# Crystals of four elements, bulk modulus, mean nearest-neighbour distance and shear modulus

For 19 crystals of four elements I calculated the bulk modulus, mean nearest-neighbour distance and shear modulus with MACE-MPA-0, using MACE 0.3.16. The results are in the table below.

```
crystal     structure  bulk modulus (GPa)  mean nearest-neighbour distance (Å)  shear modulus (GPa)
Y2PBr2Cl       P4/mmm               48.72                                2.800                25.65
Ca3BiAs2P       P-6m2               36.14                                2.798                10.89
Mg2ZnCdTe4         Pm               36.42                                2.766                13.99
MgHgTeSe         P3m1               37.58                                2.692                14.74
MgZr2As3Cl     P4/mmm               66.23                                2.673                34.62
Cs2Cd3SeN2     P6/mmm               27.64                                2.617                 4.76
Mg3HgSe2S2       P3m1               49.04                                2.540                17.44
GaIn2As2P          Cm               60.29                                2.515                26.01
ZrCoNiSi2       I-4m2              174.86                                2.384                94.39
KTi2PC           P4mm               48.63                                2.298                18.23
Ba2FeBiO6       Fm-3m              115.61                                2.244                63.39
Sc4GaInN6          Pm              185.04                                2.199               107.65
HfNbV2N4       P4/mmm              242.69                                2.115               103.26
LaMg2SbO6         R-3              133.34                                2.069                74.21
Hf2TiNbO8          P2              149.19                                2.022                38.02
Li2TiCoO4         P-1              125.56                                1.988                66.36
TaNb2SbO10         Pm              161.20                                1.918                61.56
Sc2TiFeO6        Amm2               95.81                                1.898                24.11
HfSi3PbO9       P-6c2               99.03                                1.745                48.21
```

Of all entries, HfNbV2N4 has the highest bulk modulus, at 242.69 GPa, and Cs2Cd3SeN2 has the lowest, at 27.64 GPa. As a rule, the higher the shear modulus, the higher the bulk modulus, although the trend is not strict. Ba2FeBiO6 does not fit the trend. Compared with Hf2TiNbO8, its shear modulus is higher (63.39 GPa against 38.02 GPa), while its bulk modulus is lower (115.61 GPa against 149.19 GPa). Averaged over the 3 crystals that contain niobium, the bulk modulus is 184.36 GPa, against 83.75 GPa for the rest.